### Results for crystals that contain gallium: shear modulus and density

This table collects calculated values of shear modulus and density for 15 crystals that contain gallium. The calculations used MACE-MPA-0 as implemented in MACE 0.3.16. Unlike the other columns, the mean atomic mass requires no calculation beyond the formula.

<table>
<tr><th>crystal</th><th>structure</th><th>shear modulus (GPa)</th><th>mean atomic mass (u)</th><th>density (g/cm³)</th></tr>
<tr><td>Al4GaCuO8</td><td>F-43m</td><td>89</td><td>26.37</td><td>4.50</td></tr>
<tr><td>YSc3Ga2N6</td><td>Cm</td><td>44</td><td>37.27</td><td>4.46</td></tr>
<tr><td>Zn3AlGa2In3O12</td><td>Cm</td><td>57</td><td>42.81</td><td>5.92</td></tr>
<tr><td>Y2GaInO6</td><td>P-6m2</td><td>63</td><td>45.83</td><td>5.54</td></tr>
<tr><td>Li4ZnGaAg2</td><td>R3m</td><td>21</td><td>47.33</td><td>5.00</td></tr>
<tr><td>Al2Ga4SbP5</td><td>Cm</td><td>39</td><td>50.79</td><td>3.81</td></tr>
<tr><td>Ga5InAs2N4</td><td>Cm</td><td>34</td><td>55.78</td><td>5.85</td></tr>
<tr><td>AlGa5As5P</td><td>P3m1</td><td>35</td><td>65.10</td><td>4.66</td></tr>
<tr><td>Y3GaO</td><td>Pm-3m</td><td>44</td><td>70.49</td><td>5.59</td></tr>
<tr><td>Al2GaIn2As5</td><td>C2</td><td>27</td><td>72.79</td><td>4.69</td></tr>
<tr><td>GaIn5As3N3</td><td>Cm</td><td>24</td><td>75.88</td><td>5.99</td></tr>
<tr><td>TiGaSb</td><td>Fdd2</td><td>44</td><td>79.78</td><td>7.34</td></tr>
<tr><td>Ga3In2As5</td><td>Imm2</td><td>25</td><td>81.34</td><td>5.17</td></tr>
<tr><td>GaSn11</td><td>Cm</td><td>10</td><td>114.63</td><td>6.88</td></tr>
<tr><td>GaBiTe3</td><td>C2/m</td><td>10</td><td>132.30</td><td>6.89</td></tr>
</table>

Where the shear modulus is higher, the mean atomic mass is usually lower. The tendency does not hold for TiGaSb and Li4ZnGaAg2. Although the shear modulus is higher for TiGaSb, at 44 GPa compared with 21 GPa, its mean atomic mass of 79.78 u is higher than the 47.33 u of Li4ZnGaAg2. Of the crystals in the table, 4 contain oxygen. Their shear modulus averages 63 GPa, against 28 GPa for the others.